### A survey of palladium-doped crystals: computed distance to the site's neighbours and substitution energy

Gathered in the table are 17 palladium-doped crystals, together with their distance to the site's neighbours and substitution energy as calculated with UPET using PET-OMat-S.

| crystal | crystal structure | defect | mean distance to neighbours (Å) | substitution energy (eV) |
|---|---|---|---|---|
| Zr3Ag | P4/mmm | Pd-doped, −1% biaxial strain in the (001) plane, cell of 32 atoms | 3.0845 | -0.86 |
| SmCu4Ag | F-43m | Pd-doped, cell of 24 atoms | 2.9961 | -0.72 |
| FePt3 | P4/mmm | Pd-doped, cell of 32 atoms | 2.7612 | 0.10 |
| Al3CoNiPt | C2/m | Pd-doped, cell of 24 atoms | 2.7471 | 0.25 |
| GaInPt | half-Heusler | Pd-doped, cell of 24 atoms | 2.7218 | 0.26 |
| MnNiSb | half-Heusler | Pd-doped, cell of 24 atoms | 2.6540 | -0.08 |
| AlRu | CsCl type | Pd-doped, cell of 32 atoms | 2.6478 | -1.04 |
| Cu6PtAs | Fm-3m | Pd-doped, cell of 32 atoms | 2.6394 | 0.20 |
| YGa5Co | P4/mmm | Pd-doped, cell of 28 atoms | 2.5871 | -0.39 |
| Ni3Si | Cu3Au type | Pd-doped, cell of 32 atoms | 2.5394 | 0.39 |
| MnFe6Co | P4/mmm | Pd-doped, cell of 32 atoms | 2.5389 | 0.51 |
| Ni | fcc | Pd-doped, cell of 27 atoms | 2.5303 | 0.24 |
| Cu3PSe4 | Pmn2_1 | Pd-doped, cell of 32 atoms | 2.5091 | 0.41 |
| NiSi2 | fluorite | Pd-doped, cell of 24 atoms | 2.4511 | 0.66 |
| CuSbS2 | Pnma | Pd-doped, cell of 32 atoms | 2.4370 | 0.66 |
| NbN | NiAs type | Pd-doped, cell of 36 atoms | 2.3861 | 3.62 |
| Ba2NaCu2AgO4 | P-1 | Pd-doped, cell of 30 atoms | 2.0378 | 0.87 |

- The distance to the site's neighbours spans the range from 2.0378 Å for Pd-doped Ba2NaCu2AgO4 to 3.0845 Å for Pd-doped Zr3Ag.
- On the whole, the distance to the site's neighbours and the substitution energy move in opposite directions: where the distance to the site's neighbours is larger, the substitution energy is usually lower.
- A counterexample is provided by Pd-doped Al3CoNiPt, whose distance to the site's neighbours is larger than that of Pd-doped YGa5Co (2.7471 Å against 2.5871 Å) while its substitution energy is higher (0.25 eV against -0.39 eV).
- A further exception is found in Pd-doped FePt3 and Pd-doped AlRu: Pd-doped FePt3 has the larger distance to the site's neighbours (2.7612 Å against 2.6478 Å), yet its substitution energy of 0.10 eV is higher than the -1.04 eV of Pd-doped AlRu.

Only neutral defects are considered, and their energies are stated for atoms exchanged with the pure elements.